## Log entry: density and minimum direct gap of crystals that contain calcium

Calculated values, optB88-vdW in SIESTA: density and minimum direct gap for 7 crystals that contain calcium, one row per crystal.

| crystal | density (g/cm³) | minimum direct gap (eV) |
|---|---|---|
| CaCl2 (Pnnm) | 2.2 | 5.36 |
| Ca2ZnCl6 (C2/m) | 2.7 | 4.40 |
| CaMgO2 (Pmmn) | 3.4 | 4.26 |
| CaO (rock salt) | 3.3 | 4.05 |
| CaO2 (I4/mmm) | 3.2 | 2.72 |
| CaSnO3 (cubic perovskite) | 5.1 | 1.88 |
| CaZnO2 (P-4m2) | 4.3 | 1.83 |

On the whole the minimum direct gap falls as the density rises, with some exceptions. One exception is CaMgO2: its density is higher than that of CaO2 (3.4 g/cm³ against 3.2 g/cm³), yet its minimum direct gap is larger (4.26 eV against 2.72 eV). CaCl2 has the largest minimum direct gap in the table (5.36 eV), and CaZnO2 has the smallest minimum direct gap (1.83 eV).